The mean nearest-neighbour distance and surface energy of 9 films that contain carbon were obtained from MACE-MPA-0 calculations run in MACE 0.3.16, and the results are tabulated here.

| crystal | crystal structure | film | mean nearest-neighbour distance (Å) | surface energy (J/m²) |
|---|---|---|---|---|
| Nb2Cr2CN(010) | P2_1/m | 4.6 Å | 1.9800 | 2.72 |
| TiCrAlC(10-10) | P-3m1 | 7.7 Å | 2.1332 | 2.70 |
| TaCrC2(10-10) | R-3m | 5.3 Å | 1.9510 | 2.62 |
| NbSi3C4(11-20) | P3m1 | 6.3 Å | 1.8649 | 2.10 |
| Ti2Mo2CN3(100) | Imm2 | 7.2 Å | 2.0590 | 2.10 |
| Hf2CN(010) | Pmmn | 9.2 Å | 2.2214 | 1.79 |
| Si5C3(11-20) | P3m1 | 7.9 Å | 1.8664 | 1.61 |
| Hf2TiCN2(010) | Imm2 | 6.8 Å | 2.1871 | 1.59 |
| SiC(100) | Pmma | 6.0 Å | 1.7504 | 1.58 |

Within this table, no clear connection was found between the mean nearest-neighbour distance of a crystal and its surface energy. Although NbSi3C4(11-20) and Si5C3(11-20) were almost equal in mean nearest-neighbour distance (1.8649 Å and 1.8664 Å), their surface energy was not: 2.10 J/m² for NbSi3C4(11-20) and 1.61 J/m² for Si5C3(11-20).